LAMMPS was used with EAM to calculate the elastic constant C11 and shear modulus of 8 crystals of two elements. The table gives the results.

| crystal | C11 (GPa) | shear modulus (GPa) |
|---|---|---|
| MgPb3 (Cu3Au type) | 55 | 12.7 |
| Ti2Al3 (R-3m) | 106 | 20.9 |
| Al3Co (R-3m) | 127 | 34.5 |
| Zr2Ta3 (R-3m) | 240 | 53.7 |
| AgPt3 (Cu3Au type) | 317 | 64.9 |
| PdPt (P4/mmm) | 366 | 64.0 |
| PdPt5 (P-6m2) | 385 | 60.9 |
| TiMo3 (Pm-3n) | 418 | 110.3 |

The shear modulus is highest for TiMo3 and lowest for MgPb3. The values are 110.3 GPa and 12.7 GPa. In most pairs of crystals, the one with the higher shear modulus also has the higher elastic constant C11. Check AgPt3 and PdPt5 for yourself. AgPt3 has the higher shear modulus (64.9 GPa, against 60.9 GPa for PdPt5), yet its elastic constant C11 (317 GPa) is lower than that of PdPt5 (385 GPa).